### Crystals of three elements compared by mean nearest-neighbour distance and net spin moment per atom

These 9 crystals of three elements are listed with their mean nearest-neighbour distance and net spin moment per atom, which we calculated with PBEsol in Quantum ESPRESSO 7.5. Unlike the other columns, the mean atomic mass is fixed by the formula rather than calculated.

<table>
<tr><th>crystal</th><th>structure</th><th>mean nearest-neighbour distance (Å)</th><th>mean atomic mass (u)</th><th>net moment per atom (μB)</th></tr>
<tr><td>Fe2SeO</td><td>R-3m</td><td>2.219</td><td>51.66</td><td>1.59</td></tr>
<tr><td>Co2Ni3Pt3</td><td>Pmmm</td><td>2.541</td><td>109.90</td><td>0.90</td></tr>
<tr><td>Mn2SeO</td><td>R-3m</td><td>2.287</td><td>51.21</td><td>2.02</td></tr>
<tr><td>AlNi6Au</td><td>P4/mmm</td><td>2.491</td><td>72.01</td><td>0.24</td></tr>
<tr><td>ScV3As5</td><td>P-62m</td><td>2.379</td><td>63.60</td><td>0.30</td></tr>
<tr><td>CrAlF5</td><td>Immm</td><td>1.820</td><td>24.85</td><td>0.57</td></tr>
<tr><td>Mn3W2Si</td><td>P6_3/mmc</td><td>2.452</td><td>93.43</td><td>0.65</td></tr>
<tr><td>LaMnSi</td><td>P4/nmm</td><td>2.599</td><td>73.98</td><td>0.60</td></tr>
<tr><td>Mg2FeF6</td><td>Fm-3m</td><td>2.082</td><td>24.27</td><td>0.49</td></tr>
</table>

Looking at mean nearest-neighbour distance, the range runs from 1.820 Å for CrAlF5 up to 2.599 Å for LaMnSi. A higher mean atomic mass usually comes with a larger mean nearest-neighbour distance here, with some exceptions. Fe2SeO breaks this: its mean atomic mass is higher than that of Mn2SeO, 51.66 u against 51.21 u, yet its mean nearest-neighbour distance is smaller, 2.219 Å against 2.287 Å.